This table gives the minimum direct gap, ionisation energy and electron affinity of 9 films that contain silicon. Every value was computed with PBEsol+D3(BJ) using GPAW 26.7.0. Structures used here were relaxed beforehand with PBE.

```
crystal        crystal structure                   film  minimum direct gap (eV)  ionisation energy (eV)  electron affinity (eV)
SiO2(0001)                P3_221                  9.2 Å                     3.65                    8.39                     4.8
SiGeO4(100)              P-42_1m                  8.7 Å                     2.74                    8.36                     5.6
SnSiO4(010)                 Cmmm                 13.0 Å                     1.41                    7.33                     6.0
SiS2(110)                  I-42d                 10.0 Å                     2.45                    6.75                     4.3
MgSiO3(001)                 C2/c                  9.9 Å                     2.95                    6.19                     3.4
ZnSiN2(11-20)                R3m                  7.6 Å                     1.19                    5.60                     4.4
SiC(10-10)                P6_3mc        5.4 Å, H-capped                     3.15                    4.99                     1.8
SiPbC2(11-20)                R3m                  3.4 Å                     0.66                    4.93                     4.3
Si2SO3(100)                    –  8 Å, S at the surface                     1.36                    4.36                     3.8
```

SiO2(0001) has the highest ionisation energy in the table, at 8.39 eV, and Si2SO3(100) the lowest, at 4.36 eV. In general, a larger electron affinity goes with a higher ionisation energy in this table. Consider SiPbC2(11-20) and MgSiO3(001). Although the electron affinity of SiPbC2(11-20) is larger (4.3 eV against 3.4 eV), its ionisation energy is lower: 4.93 eV against 6.19 eV. Mean ionisation energy: 6.93 eV for the 5 crystals that contain oxygen, 5.57 eV for the others.